# Calculated minimum direct gap and electron affinity of films that contain gallium

For 15 films that contain gallium, the minimum direct gap and electron affinity given below were obtained from HSE06 calculations performed with VASP 6.6.1. The crystal structures had previously been relaxed with PBEsol.

| crystal | crystal structure | film | minimum direct gap (eV) | electron affinity (eV) |
|---|---|---|---|---|
| AlGaInAs3(11-20) | P3m1 | 4.1 Å | 2.54 | 3.37 |
| Ga3SbAs2(100) | I-4m2 | 8.2 Å | 1.40 | 3.68 |
| GaAgTe2(110) | I-42d | 4.5 Å | 2.70 | 3.45 |
| CaLiGaAs2(11-20) | P3m1 | 8.3 Å | 1.30 | 3.20 |
| AlGa2Sb2As(010) | Imm2 | 4.2 Å | 1.77 | 3.57 |
| GaCuTeS(11-20) | R3m | 6.0 Å | 1.19 | 4.47 |
| LiGaO2(100) | Pna2_1 | 13.5 Å | 3.62 | 3.18 |
| Ga4SbAsN2(11-20) | – | 7 Å, Sb at the surface | 1.21 | 3.86 |
| Al2Ga2InP5(100) | I-4m2 | 3.9 Å | 2.58 | 3.47 |
| Ga4AsPN2(11-20) | – | 7 Å, P at the surface | 1.35 | 4.13 |
| Ga5Sb3AsN(100) | – | 8 Å, N at the surface | 1.39 | 3.73 |
| GaInSb2(11-20) | P3m1 | 11.1 Å | 1.43 | 3.66 |
| GaAs(11-20) | wurtzite | 4.0 Å | 2.48 | 3.44 |
| Ga3SbAsP(010) | Imm2 | 8.1 Å | 1.37 | 3.75 |
| GaSb(110) | zinc blende | 6.5 Å | 1.07 | 4.54 |

As a rule, though not without exceptions, crystals whose electron affinity is larger have a smaller minimum direct gap. An exception is AlGa2Sb2As(010): its electron affinity (3.57 eV) is larger than that of CaLiGaAs2(11-20) (3.20 eV), yet its minimum direct gap (1.77 eV) is larger than that of CaLiGaAs2(11-20) (1.30 eV). Of all entries, GaSb(110) shows the largest electron affinity, 4.54 eV, and LiGaO2(100) the smallest, 3.18 eV.